In the table below, 9 crystals of space group P4/mmm are listed together with their formation energy, density and volume per atom, which were calculated with PBE using Quantum ESPRESSO 7.5. It should be noted that the mean atomic mass is taken from the formula rather than from the calculations.

```
crystal     mean atomic mass (u)  formation energy (eV/atom)  density (g/cm³)  volume per atom (Å³)
TlAuBi2                      205                        0.12             12.3                 27.75
Nb2Ru9Mo                      99                       -0.10             11.3                 14.57
Ba2TaSbO6                     67                       -2.42              7.2                 15.55
Zr2SeN                        69                       -0.82              6.9                 16.56
La2AlFeO6                     46                       -2.79              6.7                 11.29
AgAsSe2                       85                       -0.01              6.6                 21.38
Cs2LaTa2O8                    69                       -2.54              6.3                 18.12
Al5Ni2Cu3                     44                       -0.38              5.8                 12.79
Al2Rh                         52                       -0.69              5.1                 17.01
```

A larger volume per atom tends to go with a higher mean atomic mass in this table. An exception is found in Al2Rh and Nb2Ru9Mo: Al2Rh has the larger volume per atom of the two (17.01 Å³ against 14.57 Å³), yet its mean atomic mass is lower than that of Nb2Ru9Mo (52 u against 99 u). In this set, the volume per atom is largest for TlAuBi2 and smallest for La2AlFeO6, with values of 27.75 Å³ and 11.29 Å³.